The table lists the volume per atom and density of 16 crystals that contain selenium, as calculated at the MACE-MPA-0 level with MACE 0.3.16.

```
crystal,volume per atom (Å³),density (g/cm³)
Cu8SeSO2 (F-43m),17.17,5.250
Li2InSbSe4 (I-4m2),22.72,5.175
AlAgSeS (Cc),23.61,4.324
ZrHfSe4 (P2_1/m),23.64,6.855
ZnSe (R3m),23.77,5.043
GaSbSe3 (Immm),24.62,5.778
InSbSe3 (Immm),26.48,5.938
Na2BiSbSe4 (Imma),26.99,5.326
Lu2Se3 (R-3c),27.32,7.135
SnPb2Se2S (I4mm),28.44,7.038
GeSnBi2Sb2Se8 (P2),29.36,5.998
Cd3Te2Se (C222),30.29,6.134
In2CdSe4 (Ama2),30.59,5.102
Zn5PbTe5Se (P3m1),31.25,5.539
Sn2Pb3Te3Se2 (Imm2),32.42,7.170
SiSnSe4 (F-43m),65.35,1.959
```

Of all entries, Sn2Pb3Te3Se2 has the highest density and SiSnSe4 the lowest, with 7.170 g/cm³ and 1.959 g/cm³ respectively. For the crystals listed, the volume per atom does not follow the density in any evident way.

The relation used is that density is the mean atomic mass divided by the volume per atom. The value in u per Å³ is converted to g/cm³ by multiplication with 1.6605. Averaged over the 3 crystals that contain lead, the density is 6.582 g/cm³. For the remaining crystals, the average is 5.386 g/cm³.